### Films that contain tantalum compared by work function and density of states near the Fermi level

The table lists the work function and density of states near the Fermi level of 11 films that contain tantalum, all calculated with PBEsol in CP2K. The geometries were taken from an earlier relaxation with r2SCAN, a method different from the one used here.

```
crystal          crystal structure   film  work function (eV)  DOS within 0.2 eV of the Fermi level (states/eV per atom)
HfTaC2(11-20)                 R-3m  9.6 Å                 3.8                                                       0.38
Ta2C(10-10)              CdI2 type  8.0 Å                 3.8                                                       0.85
Ta2AlC(11-20)             P6_3/mmc  7.7 Å                 4.0                                                       0.67
TaMoC2(11-20)                P-6m2  8.9 Å                 4.1                                                       0.53
Ta6Nb(100)                    C2/m  5.1 Å                 4.3                                                       1.20
TaGe2(0001)                 P6_222  6.7 Å                 4.4                                                       0.90
TaSi2C3(11-20)                P3m1  5.6 Å                 4.5                                                       0.41
TaWMoSi6(100)                 Fmm2  6.8 Å                 4.5                                                       0.79
Ta3WN4(100)                   Imm2  5.8 Å                 4.6                                                       0.53
TiTaSi2Ge2(110)               F222  6.3 Å                 4.8                                                       0.53
TaNiB2(001)                   Pnma  8.1 Å                 5.1                                                       0.55
```

If we separate the 5 crystals that contain carbon from the rest, their mean work function is 4.0 eV, compared with 4.6 eV for the rest. Sorting the crystals by work function leaves their density of states near the Fermi level without any recognisable pattern.